**Point defects in crystals that contain arsenic: maximum shift of a host atom and outward shift of the neighbours**

The table below lists the maximum shift of a host atom and outward shift of the neighbours of 10 point defects in crystals that contain arsenic. All values were calculated with PBE in VASP 6.6.1.

\begin{tabular}{lrrrr}
\hline
crystal & crystal structure & defect & max. shift of a host atom (Å) & mean outward shift of neighbours (Å) \\
\hline
Al4SbAs3 & R3m & Al vacancy (site 3 of 4), cell of 31 atoms & 0.3 & -0.3 \\
AlGa3InAs5 & R3m & Ga vacancy (site 3 of 3), cell of 29 atoms & 0.2 & -0.2 \\
Al3Ga2As3P2 & Cm & Al vacancy (site 2 of 3), cell of 29 atoms & 0.2 & -0.1 \\
In2AsP & R3m & In vacancy (next to 1 As and 3 P), cell of 27 atoms & 0.3 & -0.1 \\
Ga2AsP & R3m & P-on-As antisite, cell of 28 atoms & 0.1 & -0.1 \\
AlInSbAs & Pmm2 & In-on-Sb antisite, cell of 32 atoms & 0.4 & 0.0 \\
Ga6SbAs2P3 & P3m1 & Ga-on-P antisite (site 2 of 3), cell of 36 atoms & 0.0 & 0.0 \\
AlGa3Sb2As2 & R3m & As-on-Ga antisite (next to 3 As and 1 Sb), cell of 32 atoms & 0.1 & 0.1 \\
Al4GaSb2As3 & R3m & Sb-on-Al antisite (site 1 of 4), cell of 30 atoms & 0.3 & 0.3 \\
Al6As3PN2 & P31m & P-on-N antisite, cell of 36 atoms & 0.4 & 0.3 \\
\hline
\end{tabular}

Knowing the maximum shift of a host atom of a crystal in this table says little about its outward shift of the neighbours.